# Formation energy, mean nearest-neighbour distance and density for crystals that contain niobium

The table lists the formation energy, mean nearest-neighbour distance and density of 17 crystals that contain niobium, calculated with PW91 in GPAW. Only the mean atomic mass is not a calculated value. It is derived from the formula.

| crystal | structure | formation energy (eV/atom) | mean nearest-neighbour distance (Å) | density (g/cm³) | mean atomic mass (u) |
|---|---|---|---|---|---|
| TaNbN2 | Imm2 | -1.1604 | 2.22 | 11.49 | 75 |
| TaNbP2 | Imm2 | -1.0025 | 2.54 | 8.72 | 84 |
| TaNbC2 | P4/mmm | -0.6620 | 2.24 | 11.02 | 74 |
| NbAlRu2 | Heusler | -0.6482 | 2.68 | 9.04 | 81 |
| TiNbRu2 | Heusler | -0.4654 | 2.71 | 9.31 | 86 |
| NbTe4 | P4/mcc | -0.3260 | 2.90 | 6.65 | 121 |
| TaNbCo6 | P-6m2 | -0.2232 | 2.49 | 10.83 | 78 |
| NbMnRu2 | Heusler | -0.1578 | 2.68 | 9.79 | 87 |
| NbW2C3 | P-6m2 | -0.1298 | 2.10 | 11.05 | 83 |
| TaNbW2 | F-43m | -0.0710 | 2.80 | 15.72 | 160 |
| TaNbSb2 | Imm2 | -0.0667 | 2.80 | 10.04 | 129 |
| NbSiC2 | P3m1 | 0.0029 | 1.97 | 4.86 | 36 |
| NbSiC2 | P6_3mc | 0.0849 | 1.97 | 4.84 | 36 |
| NbBi | I4_1md | 0.2653 | 2.89 | 10.79 | 151 |
| NbW2C3 | P3m1 | 0.2818 | 2.01 | 10.48 | 83 |
| NbSiGeC | R3m | 0.2852 | 2.07 | 4.99 | 51 |
| NbCu | NiAs type | 0.5595 | 2.49 | 7.81 | 78 |

There is a general tendency for the mean nearest-neighbour distance to be larger in crystals where the mean atomic mass is higher. NbW2C3 (P3m1) and TaNbC2 break the pattern. NbW2C3 (P3m1) has the higher mean atomic mass, 83 u to 74 u, but its mean nearest-neighbour distance is smaller, 2.01 Å to 2.24 Å. With a mean atomic mass of 84 u for TaNbP2 and 83 u for NbW2C3 (P3m1), the two are close in mean atomic mass, yet their mean nearest-neighbour distances differ clearly: 2.54 Å against 2.01 Å.